## Crystals that contain beryllium compared by mean nearest-neighbour distance and density

Calculations with PET-MAD-S 1.6+D3(BJ) in UPET provided the mean nearest-neighbour distance and density of 10 crystals that contain beryllium, which are summarized in the table below. Note on the table: the mean atomic mass follows from the formula and is not an output of the calculations.

| crystal | structure | mean nearest-neighbour distance (Å) | density (g/cm³) | mean atomic mass (u) |
|---|---|---|---|---|
| LuBe2N2Cl | P-6m2 | 1.97 | 6.4 | 42.7 |
| BeTe | wurtzite | 2.44 | 5.1 | 68.3 |
| BeSe | wurtzite | 2.22 | 4.3 | 44.0 |
| Be4I5Br3 | P1 | 2.28 | 4.0 | 75.9 |
| Be2SeS | P-4m2 | 2.14 | 3.5 | 32.3 |
| BeO | P4_2/mnm | 1.61 | 3.0 | 12.5 |
| Be8SeS7 | F-43m | 2.10 | 2.7 | 23.5 |
| Sc2BeP2S | P-6m2 | 2.30 | 2.5 | 32.2 |
| BeAl2P2S | P-6m2 | 2.23 | 2.4 | 26.2 |
| BeS | P-3m1 | 2.08 | 2.2 | 20.5 |

Of all entries, BeS shows the lowest density, 2.2 g/cm³, and LuBe2N2Cl the highest, 6.4 g/cm³. When the crystals are compared pairwise, the one with the higher mean atomic mass mostly has the higher density too. Not every pair follows the rule. For Be4I5Br3 the mean atomic mass is 75.9 u and for LuBe2N2Cl it is 42.7 u, yet the density of Be4I5Br3 (4.0 g/cm³) is lower than that of LuBe2N2Cl (6.4 g/cm³). Since density equals mean atomic mass over volume per atom, Be4I5Br3 can be less dense than LuBe2N2Cl despite its heavier atoms. This is the case here, because each atom of Be4I5Br3 occupies 31.654 Å³ against 11.081 Å³ for LuBe2N2Cl. The comparison of BeAl2P2S with BeO also runs against the tendency. Although the mean atomic mass of BeAl2P2S is higher (26.2 u against 12.5 u), its density of 2.4 g/cm³ is lower than the 3.0 g/cm³ found for BeO. BeAl2P2S has the heavier atoms, yet it is less dense than BeO. The explanation is the volume per atom: 18.368 Å³ for BeAl2P2S and 7.014 Å³ for BeO. Dividing mass by volume, the larger volume of BeAl2P2S gives it the lower density. The mean density is 4.6 g/cm³ for the crystals outside the group of 5 that contain sulfur, and 2.7 g/cm³ within that group.